The following table holds the maximum gap near the Fermi level and maximum atomic spin moment of 7 point defects in crystals that contain hafnium. Each value was obtained from a PW91 calculation in GPAW. A separate relaxation with PBE supplied the crystal structures.

```
crystal	crystal structure	defect	max. gap near the Fermi level (eV)	max. spin moment of an atom (μB)
ZrHfO4	P-4m2	Bi-doped, cell of 24 atoms	3.23	0.160
HfGeO4	P6_3mc	Bi-doped, cell of 36 atoms	3.56	0.155
Hf2SiSnO8	I-4m2	Hf vacancy (4-fold site), cell of 23 atoms	2.70	0.320
ZrHf3O8	Pmm2	Hf vacancy (site 1 of 2), cell of 23 atoms	2.98	0.586
Li6Hf2O7	C2/c	Y-doped, cell of 30 atoms	4.28	0.146
Zr3HfO8	Amm2	Li interstitial, cell of 25 atoms	3.64	0.122
ZrHf2TiO8	I-42m	Hf vacancy, cell of 23 atoms	2.89	0.343
```

Where the maximum atomic spin moment is larger, the maximum gap near the Fermi level is usually smaller. Compare the Hf vacancy in ZrHf3O8 with the Hf vacancy in Hf2SiSnO8. The maximum atomic spin moment is 0.586 μB for the Hf vacancy in ZrHf3O8 and 0.320 μB for the Hf vacancy in Hf2SiSnO8. The maximum gap near the Fermi level, however, is 2.98 eV for the Hf vacancy in ZrHf3O8 and 2.70 eV for the Hf vacancy in Hf2SiSnO8, so it is larger for the Hf vacancy in ZrHf3O8. Of all crystals in the table, Y-doped Li6Hf2O7 has the largest maximum gap near the Fermi level, at 4.28 eV. The smallest maximum gap near the Fermi level belongs to the Hf vacancy in Hf2SiSnO8, at 2.70 eV.